For this report I calculated the effective hole mass and effective electron mass of 10 crystals of space group P3m1 with optB88-vdW, using VASP, and the results are collected in the table. The crystal structures used here had already been relaxed with PBE+D3(BJ). I added the mean atomic mass for comparison. It is taken from the formula and is not an output of the calculations.

| crystal | hole mass (mₑ) | electron mass (mₑ) | mean atomic mass (u) |
|---|---|---|---|
| Ga2SeS | 0.285 | 0.149 | 63 |
| WMoSe2S2 | 0.764 | 0.520 | 84 |
| Sn3SeS5 | 0.561 | 0.363 | 66 |
| Ga7InSe8 | 0.159 | 0.089 | 77 |
| Zr2SeS3 | 0.308 | 0.557 | 60 |
| Ga3InSe2S2 | 0.274 | 0.133 | 68 |
| Ga3InSe3S | 0.217 | 0.113 | 74 |
| Mo4SeS7 | 0.944 | 0.647 | 57 |
| Ga8TeSe7 | 0.277 | 0.087 | 77 |
| Sn4Se5S3 | 0.769 | 0.301 | 80 |

Of all the crystals in the table, Mo4SeS7 has the largest effective hole mass (0.944 mₑ) and Ga7InSe8 the smallest (0.159 mₑ). When I compared the effective hole mass with the effective electron mass, a larger effective hole mass was most of the time linked to a larger effective electron mass. An example that breaks the pattern is Sn4Se5S3 compared with Zr2SeS3. Its effective hole mass (0.769 mₑ) is larger than that of Zr2SeS3 (0.308 mₑ), and still its effective electron mass (0.301 mₑ) is smaller than the 0.557 mₑ of Zr2SeS3. The 5 crystals that contain gallium have a mean effective hole mass of 0.242 mₑ, while the others have a mean of 0.669 mₑ.